We calculate the minimum direct gaps of 15 crystals of space group C2. We use LAK and run the calculations in VASP. The table below shows the results. Before these calculations we relax all structures with r2SCAN. The formula fixes the mean atomic mass. The calculations do not produce it.

```
crystal	minimum direct gap (eV)	mean atomic mass (u)
Mg3Si2GeP6	1.2	32
TaNbAl2O8	3.5	38
Sc2TaNbO8	4.3	41
Sc2In2N3F3	2.5	42
Zn3Si2GeP6	1.3	43
CdGe2SnO7	3.0	44
ZrSnO4	3.3	46
Ge4PbO9	4.4	46
Sc2In2P3F3	1.1	47
Y2TaNbO8	4.5	48
Sc2In2As3F3	0.7	60
Lu2TaNbO8	4.4	63
Ge2Se3S	2.6	69
Cd6TeS5	1.6	80
Mg2ZnCd2HgTe6	1.5	109
```

In this table the mean atomic mass and the minimum direct gap show no clear relation. Replace one element by the next one down its group: Sc2In2N3F3 2.5 eV, Sc2In2P3F3 1.1 eV, Sc2In2As3F3 0.7 eV. The minimum direct gap decreases at each step. Group the crystals. Those that contain oxygen (7 of them) average 3.9 eV in minimum direct gap. The remaining ones average 1.6 eV. At the top of the minimum direct gap scale stands Y2TaNbO8, with 4.5 eV. At the bottom stands Sc2In2As3F3, with 0.7 eV.